This table holds change in volume per atom and distance to the site's neighbours for 7 point defects in crystals that contain ruthenium, all calculated in MACE at the MACE-MPA-0 level.

```
crystal,crystal structure,defect,change in volume (%),mean distance to neighbours (Å)
HfIrRu2O8,P2/m,12.5% N,-0.132,1.95
Ba2LaRuO6,R-3,"Se-doped, cell of 30 atoms",4.233,2.45
RuSb2,Pnnm,"12.5% Fe, −2.4% biaxial strain in the (001) plane",-0.147,2.57
VRu,CsCl type,25% Mn,0.054,2.60
Sr2HfRuO6,I4/m,16.7% Cl,17.956,2.68
Rh3Ru7,P3m1,11.1% Fe,-0.353,2.70
RuTeSe,Pmn2_1,"Bi-doped, cell of 24 atoms",2.025,2.74
```

No clear link between distance to the site's neighbours and change in volume per atom appears in these data. The 3 crystals that contain oxygen have a mean change in volume per atom of 7.352 %. The others average 0.395 %. Sr2HfRuO6 with 16.7% Cl and Rh3Ru7 with 11.1% Fe have nearly the same distance to the site's neighbours (2.68 Å, 2.70 Å) but clearly different change in volume per atom (17.956 %, -0.353 %).